# Crystals that contain titanium: density, minimum optical phonon frequency and maximum zone-centre phonon frequency without LO shift

The density, minimum optical phonon frequency and maximum zone-centre phonon frequency without LO shift given here for 10 crystals that contain titanium are computed values. They come from PET-OMAD-S calculations carried out with UPET. The mean atomic mass is given for reference. It is obtained from the formula, not from the calculations.

| crystal | density (g/cm³) | min. optical phonon at Γ (cm⁻¹) | mean atomic mass (u) | max. phonon at Γ, no LO shift (cm⁻¹) |
|---|---|---|---|---|
| Ti3Ge2SnC2 (P3m1) | 5.25 | -90.1 | 53.9 | 711.55 |
| Ti2IrMo (Heusler) | 10.82 | 181.9 | 96.0 | 261.67 |
| HfTiSi4N8 (Pm) | 4.53 | 98.9 | 32.2 | 1035.87 |
| HfTiC (R3m) | 9.08 | 197.4 | 79.5 | 615.60 |
| TiAlAgRu (F-43m) | 8.01 | 130.9 | 70.9 | 285.06 |
| Ti2ZnCuSi4 (P-4m2) | 5.16 | 133.8 | 42.1 | 377.40 |
| Ti3Ta3Cu2Ru4 (P-3m1) | 11.48 | 46.1 | 101.5 | 238.17 |
| Ti2IN (P-6m2) | 6.57 | 156.9 | 59.2 | 413.61 |
| Ti3V2N5 (R-3m) | 5.86 | 133.5 | 31.6 | 619.10 |
| ZrHfTiN3 (P-6m2) | 9.21 | 63.6 | 59.9 | 666.25 |

The maximum zone-centre phonon frequency without LO shift of HfTiSi4N8 is the highest in this set, at 1035.87 cm⁻¹. At the other end, Ti3Ta3Cu2Ru4 has a maximum zone-centre phonon frequency without LO shift of 238.17 cm⁻¹. Crystals with a higher maximum zone-centre phonon frequency without LO shift tend to have a lower mean atomic mass. The trend is not strict. ZrHfTiN3 and Ti2ZnCuSi4 run against this trend. ZrHfTiN3 has the higher maximum zone-centre phonon frequency without LO shift (666.25 cm⁻¹ against 377.40 cm⁻¹). Yet its mean atomic mass is higher, at 59.9 u against 42.1 u. Another exception is found for Ti3Ge2SnC2 and Ti3V2N5. The maximum zone-centre phonon frequency without LO shift of Ti3Ge2SnC2 is higher, at 711.55 cm⁻¹ compared with 619.10 cm⁻¹ for Ti3V2N5. Yet the mean atomic mass of Ti3Ge2SnC2 is higher, at 53.9 u compared with 31.6 u. HfTiC and Ti3V2N5 are almost equal in maximum zone-centre phonon frequency without LO shift. They are far apart in mean atomic mass: 79.5 u against 31.6 u. Their values of maximum zone-centre phonon frequency without LO shift are 615.60 cm⁻¹ and 619.10 cm⁻¹. Splitting the table helps here. The 3 crystals that contain hafnium average 772.57 cm⁻¹ in maximum zone-centre phonon frequency without LO shift, and the rest average 415.22 cm⁻¹. Negative values in the phonon table stand for imaginary frequencies. An imaginary frequency shows that the structure is not stable in this form. Whether every crystal listed here can be made is not shown by these calculations. Some are known only on paper.